Band gaps across crystals that contain selenium

The table lists band gaps for 15 crystals that contain selenium, calculated with TASK in VASP 6.6.1. The crystal structures used here had been relaxed with PBEsol. The mean atomic mass column comes from the chemical formula, not from the calculations. Calculations of this kind leave open whether each crystal can be made. Some of them exist only on paper.

```
crystal        structure  mean atomic mass (u)  band gap (eV)
PdSe2               Pa-3                    88           0.00
Hf2SeN2             Immm                    93           2.90
ZnPb4Te4Se           R3m                   148           0.77
Zn5Te2Se2S           R3m                    77           1.84
Tl3AsSe3             R3m                   132           1.34
BaNiSe3         P6_3/mmc                    87           0.00
PdPtSe4           Pca2_1                   103           0.00
ZnHgSeS             P3m1                    94           1.33
PtSe2               Pa-3                   118           0.00
TaVSe5               P-1                    90           0.00
PdPtSe4           P2_1/c                   103           0.00
Tl3BiSe3             R3m                   151           1.55
LiAgSe      half-Heusler                    65           1.23
Tl3SbSe3             R3m                   139           1.87
ZnSe              P6_3mc                    72           2.96
```

No monotonic trend in band gap down the group: Tl3AsSe3 1.34 eV, Tl3SbSe3 1.87 eV, Tl3BiSe3 1.55 eV. Sorting by band gap gives no recognisable pattern in mean atomic mass. Compare Zn5Te2Se2S and Tl3SbSe3: band gap nearly equal at 1.84 eV and 1.87 eV, mean atomic mass well apart at 77 u and 139 u.